We consider 7 crystals that contain aluminium. For each of them, minimum optical phonon frequency, maximum zone-centre phonon frequency without LO shift and band gap were calculated with PBEsol, using ABINIT.

| crystal | structure | min. optical phonon at Γ (cm⁻¹) | max. phonon at Γ, no LO shift (cm⁻¹) | band gap (eV) |
|---|---|---|---|---|
| Ca2AlSbO6 | Fm-3m | -218.73 | 869 | 2.70 |
| AlInSbAs | P3m1 | 33.57 | 338 | 0.00 |
| AlGaSbP | P3m1 | 45.27 | 418 | 0.00 |
| AlBP2 | P3m1 | 119.34 | 696 | 0.28 |
| AlN | NiAs type | 205.16 | 786 | 4.79 |
| ScAl2GaN4 | P-42m | 207.08 | 698 | 2.96 |
| Al2Ru | I4/mmm | 253.67 | 448 | 0.00 |

Next we compare the maximum zone-centre phonon frequency without LO shift with the band gap. Crystals with a higher maximum zone-centre phonon frequency without LO shift mostly have a larger band gap as well. Ca2AlSbO6 and AlN run against this tendency. Although Ca2AlSbO6 has the higher maximum zone-centre phonon frequency without LO shift (869 cm⁻¹, compared with 786 cm⁻¹ for AlN), its band gap of 2.70 eV is smaller than the 4.79 eV of AlN. Compare AlBP2 and ScAl2GaN4. Their maximum zone-centre phonon frequencies without LO shift are nearly equal, 696 cm⁻¹ and 698 cm⁻¹. Their band gaps differ clearly, 0.28 eV against 2.96 eV. Look at the signs of the phonon frequencies in the table. A negative value marks an imaginary frequency. Such a frequency tells us that this form of the structure is not stable.